Calculated band gap, density, volume per atom and effective hole mass for crystals that contain zirconium

We ran r2SCAN calculations in GPAW for 6 crystals that contain zirconium, and the table shows the resulting band gap, density, volume per atom and effective hole mass.

```
crystal                band gap (eV)  density (g/cm³)  volume per atom (Å³)  hole mass (mₑ)
BaZrAl2O6 (I-42m)               3.37             5.80                 10.84            1.01
ZrSi2GeO8 (C2/m)                3.70             5.12                  9.40            1.53
ZrSO (half-Heusler)             1.53             4.86                 15.87            0.55
ZrPtGe (half-Heusler)           1.32            10.17                 19.54            0.37
Zr2As2S (P-3m1)                 0.73             5.01                 24.15            0.47
ZrHfO4 (R-3m)                   3.98             8.51                 10.86            0.71
```

On the whole, band gap and volume per atom move in opposite directions here: a larger band gap usually comes with a smaller volume per atom. The trend does not hold for ZrHfO4 and BaZrAl2O6. ZrHfO4 has a larger band gap than BaZrAl2O6 (3.98 eV and 3.37 eV). Its volume per atom of 10.86 Å³ is still larger than the 10.84 Å³ of BaZrAl2O6. The largest band gap in this set belongs to ZrHfO4 (3.98 eV). The smallest belongs to Zr2As2S (0.73 eV).